The table below lists the calculated mean nearest-neighbour distance and formation energy of 14 crystals that contain tellurium, obtained with PET-OMat-S in UPET.

| crystal | structure | mean nearest-neighbour distance (Å) | formation energy (eV/atom) |
|---|---|---|---|
| Pb4TeSe2S | P4/mmm | 3.047 | −0.500 |
| SnPb2Te2S | Cm | 2.984 | −0.387 |
| GeBiSbTe4 | P2/m | 2.952 | 0.004 |
| MgCdTe2 | P-4m2 | 2.833 | −0.672 |
| Mg2HgTe3 | Imm2 | 2.830 | −0.632 |
| Cd5Te4Se | Imm2 | 2.798 | −0.489 |
| Ti3Te4 | C2/m | 2.761 | −0.733 |
| MnGe4Te3Se2 | I4mm | 2.744 | −0.120 |
| Pr3BePTe4 | P-43m | 2.733 | −0.944 |
| Al4TeS3 | Pm-3m | 2.706 | −0.340 |
| MoTe2 | Pnnm | 2.698 | −0.077 |
| Zn3CdTe2SeS | Cm | 2.516 | −0.556 |
| Zn3HgTe2S2 | P3m1 | 2.506 | −0.422 |
| Zn4Te2SeS | Cm | 2.501 | −0.570 |

Knowing the mean nearest-neighbour distance of a crystal here tells us little about its formation energy. Of all entries, GeBiSbTe4 shows the highest formation energy, 0.004 eV/atom, and Pr3BePTe4 the lowest, −0.944 eV/atom. MnGe4Te3Se2 and Pr3BePTe4 have nearly the same mean nearest-neighbour distance (2.744 Å and 2.733 Å), yet their formation energy values differ clearly, at −0.120 eV/atom and −0.944 eV/atom.